The elastic constant C13, formation energy and elastic constant C12 of crystals that contain tungsten

Here we collect 10 crystals that contain tungsten and list their elastic constant C13, formation energy and elastic constant C12. All values were calculated with MACE-MPA-0, using MACE.

| crystal | C13 (GPa) | formation energy (eV/atom) | C12 (GPa) |
|---|---|---|---|
| TaW2 (I4/mmm) | 224.59 | -0.10 | 216.7 |
| VW2Mo3C6 (P3m1) | 267.37 | -0.14 | 255.0 |
| W4Mo3 (I4mm) | 154.70 | 0.36 | 216.1 |
| Co3AgW2 (R-3m) | 162.33 | 0.45 | 186.9 |
| TaWSb2 (P-6m2) | 169.97 | 0.42 | 103.4 |
| W2MoN3 (R32) | 252.39 | -0.31 | 357.8 |
| Ta4WMo5 (P4/mmm) | 185.07 | -0.17 | 184.2 |
| Hf5WN6 (P4/mmm) | 182.94 | -1.52 | 251.4 |
| WSiC2 (I-42d) | 160.25 | 0.27 | 185.1 |
| WSiGe (P3_212) | 180.33 | -0.07 | 140.5 |

Here elastic constant C13 and formation energy tend to go in opposite directions: where the elastic constant C13 is higher, the formation energy is mostly lower. VW2Mo3C6 and Hf5WN6 run against this: VW2Mo3C6 has the higher elastic constant C13 (267.37 GPa against 182.94 GPa), yet its formation energy is higher (-0.14 eV/atom against -1.52 eV/atom). If we sort the table by formation energy, Co3AgW2 comes out on top with 0.45 eV/atom and Hf5WN6 at the bottom with -1.52 eV/atom.